**Crystals that contain silicon: density of states near the Fermi level, mean nearest-neighbour distance and formation energy**

In this exercise we look at 14 crystals that contain silicon. For each one, the density of states near the Fermi level, mean nearest-neighbour distance and formation energy were calculated with BEEF-vdW, using VASP 6.6.1.

```
crystal,DOS within 0.2 eV of the Fermi level (states/eV per atom),mean nearest-neighbour distance (Å),formation energy (eV/atom)
NiSi (P6_3/mmc),0.51,2.2631,0.0259
MoSiC2 (P6_3mc),0.36,1.9356,0.2573
HfNiSi2 (Pmn2_1),0.29,2.4616,-0.5438
NiSi (rock salt),0.59,2.3761,0.0566
NiPtSi2 (Pmn2_1),0.28,2.3721,-0.5077
NiSi (Pnma),0.30,2.2959,-0.4496
TiNbSi4 (F222),0.27,2.5473,-0.5347
La2ZnSi (Amm2),0.96,2.8903,-0.5191
Ni5SiAs (P4/mmm),0.60,2.4057,-0.3276
TiNiSi2 (Pmn2_1),0.39,2.4232,-0.5227
TiWSi4 (F222),0.33,2.5117,-0.4039
La2InSi (Amm2),1.05,3.0110,-0.5467
TiV2Si6 (C222),0.35,2.5002,-0.4861
TiNb2Si6 (C222),0.26,2.5712,-0.5426
```

- As a rule, a higher formation energy tends to come with a smaller mean nearest-neighbour distance in this table, though not in every case.
- A departure from this is found for La2ZnSi and HfNiSi2. Although the formation energy of La2ZnSi is higher (-0.5191 eV/atom versus -0.5438 eV/atom), its mean nearest-neighbour distance is larger (2.8903 Å versus 2.4616 Å).
- TiWSi4 and NiPtSi2 also go against the tendency. The formation energy of TiWSi4 is higher (-0.4039 eV/atom versus -0.5077 eV/atom), and still the mean nearest-neighbour distance of TiWSi4, at 2.5117 Å, is larger than that of NiPtSi2, at 2.3721 Å.
- Reading down the mean nearest-neighbour distance column, La2InSi has the largest value at 3.0110 Å, and MoSiC2 has the smallest at 1.9356 Å.
- HfNiSi2 and La2InSi are close in formation energy (-0.5438 eV/atom and -0.5467 eV/atom) and still differ clearly in mean nearest-neighbour distance (2.4616 Å and 3.0110 Å).